Calculations with MACE-MPA-0, carried out in MACE 0.3.16, provide the volume per atom and density of the 13 crystals of space group I4/mcm listed in the table below. The mean atomic mass listed in the table is not a result of the calculations but follows directly from the chemical formula.

```
crystal  volume per atom (Å³)  mean atomic mass (u)  density (g/cm³)
Ta2C                     13.0                 124.6           15.896
Ta2B                     13.7                 124.2           15.030
PtPb2                    24.5                 203.2           13.788
CuRh2                    13.7                  89.8           10.850
Mo5SiB2                  12.6                  66.2            8.734
BaPbO3                   16.4                  78.5            7.944
Al2Au                    17.7                  83.6            7.829
Mn2B                      8.9                  40.2            7.542
ScBiO3                   13.4                  60.4            7.474
InAgI2                   35.1                 119.1            5.643
AlGaSe2                  24.1                  63.7            4.386
NaGaSe2                  24.3                  62.7            4.282
NaAlTe2                  29.6                  76.3            4.279
```

Of the crystals in the table, Ta2C has the highest density (15.896 g/cm³) and NaAlTe2 the lowest (4.279 g/cm³). In most cases, a higher mean atomic mass is accompanied by a higher density. InAgI2 departs from this tendency: its mean atomic mass is higher than that of Mo5SiB2 (119.1 u against 66.2 u), yet its density is lower (5.643 g/cm³ against 8.734 g/cm³). Despite having heavier atoms, InAgI2 is less dense than Mo5SiB2. Density being the ratio of mean atomic mass to volume per atom, the explanation lies in the volumes: each atom of InAgI2 takes up 35.1 Å³, while each atom of Mo5SiB2 takes up 12.6 Å³. The same irregularity appears for NaAlTe2 relative to Mn2B. Here NaAlTe2 has the higher mean atomic mass of the two, with 76.3 u against 40.2 u, and yet its density is lower, amounting to 4.279 g/cm³ as against 7.542 g/cm³ for Mn2B. It may appear surprising that NaAlTe2 is less dense than Mn2B, given that its atoms are heavier. The explanation is that they take up more room (29.6 Å³ per atom against 8.9 Å³). As density is mean atomic mass over volume per atom, this is sufficient to account for the difference.